**Calculated Fermi velocity, mean nearest-neighbour distance and maximum zone-centre phonon frequency without LO shift for crystals with the rock-salt structure**

Calculated values of the Fermi velocity, mean nearest-neighbour distance and maximum zone-centre phonon frequency without LO shift for 7 crystals with the rock-salt structure are collected in the table. The calculations used LAK in VASP 6.6.1.

| crystal | mean Fermi velocity (×10⁵ m/s) | mean nearest-neighbour distance (Å) | max. phonon at Γ, no LO shift (cm⁻¹) |
|---|---|---|---|
| LaTe | 6.594 | 3.300 | 141.7 |
| TiN | 7.191 | 2.137 | 532.1 |
| YTe | 7.910 | 3.125 | 162.3 |
| NbC | 8.414 | 2.256 | 492.5 |
| NbN | 8.640 | 2.227 | 375.2 |
| HfN | 10.951 | 2.274 | 488.2 |
| BiTe | 11.742 | 3.314 | 76.3 |

A higher maximum zone-centre phonon frequency without LO shift mostly goes with a smaller mean nearest-neighbour distance in this table. Against this tendency, NbC has a higher maximum zone-centre phonon frequency without LO shift than NbN (492.5 cm⁻¹ against 375.2 cm⁻¹) and still a larger mean nearest-neighbour distance (2.256 Å against 2.227 Å). Of all the crystals listed, BiTe has the largest mean nearest-neighbour distance (3.314 Å) and TiN the smallest (2.137 Å).